Films with (11-20) faces compared by surface energy and mean nearest-neighbour distance

We calculate the surface energy and mean nearest-neighbour distance of 9 films with (11-20) faces with PET-MAD-S 1.6 in UPET 0.3.1 and collect the values in the table below.

```
crystal           crystal structure    film  surface energy (J/m²)  mean nearest-neighbour distance (Å)
Pb2TeSe(11-20)                 R-3m   4.5 Å                  0.216                               2.8823
TiTl2F6(11-20)                P-3m1  11.8 Å                  0.250                               2.0666
CdSnBiP(11-20)                  R3m   6.7 Å                  0.509                               2.6028
SrAl2GaSi(11-20)              P-3m1   6.3 Å                  0.860                               2.6347
PtTe(11-20)                    R-3m   4.0 Å                  0.904                               2.5061
Si2GeC(11-20)                   R3m   7.0 Å                  1.251                               1.9872
ZnAl4Pd(11-20)                 R-3m   8.3 Å                  1.345                               2.5107
Hf(11-20)                       hcp   6.4 Å                  2.125                               3.0530
MoP(11-20)                  WC type   8.1 Å                  2.568                               2.4036
```

Si2GeC(11-20) shows the smallest mean nearest-neighbour distance, 1.9872 Å, and Hf(11-20) the largest, 3.0530 Å. Sorting by the mean nearest-neighbour distance leaves the surface energy without any clear pattern.